# Survey of crystals of two elements: mean nearest-neighbour distance and elastic constant C44

The table lists the mean nearest-neighbour distance and elastic constant C44 of 12 crystals of two elements, all calculated with PET-MAD-S 1.6 in UPET 0.3.1.

| crystal | structure | mean nearest-neighbour distance (Å) | C44 (GPa) |
|---|---|---|---|
| NbP | WC type | 2.545 | 165.8 |
| MgCd3 | Cu3Au type | 3.103 | 9.9 |
| AlRe3 | Fm-3m | 2.657 | 110.6 |
| MgAg2 | cubic Laves | 2.898 | 32.8 |
| InPd7 | Fm-3m | 2.792 | 62.8 |
| ZnSe2 | Pa-3 | 2.458 | 43.6 |
| Al3Mo | I4/mmm | 2.663 | 94.4 |
| Al3Cu | Cu3Au type | 2.738 | 38.6 |
| ZrAl2 | cubic Laves | 2.796 | 92.8 |
| TaP | I4_1md | 2.526 | 97.0 |
| Cs2Te | P6_3/mmc | 3.802 | 7.4 |
| SrSn2 | P4_332 | 3.063 | 4.7 |

In general, the mean nearest-neighbour distance is smaller where the elastic constant C44 is higher, though not in every case. Compare AlRe3 with ZnSe2: a higher elastic constant C44 for AlRe3 (110.6 GPa against 43.6 GPa) comes with a larger mean nearest-neighbour distance (2.657 Å against 2.458 Å). The mean nearest-neighbour distance ranges from 2.458 Å for ZnSe2 to 3.802 Å for Cs2Te.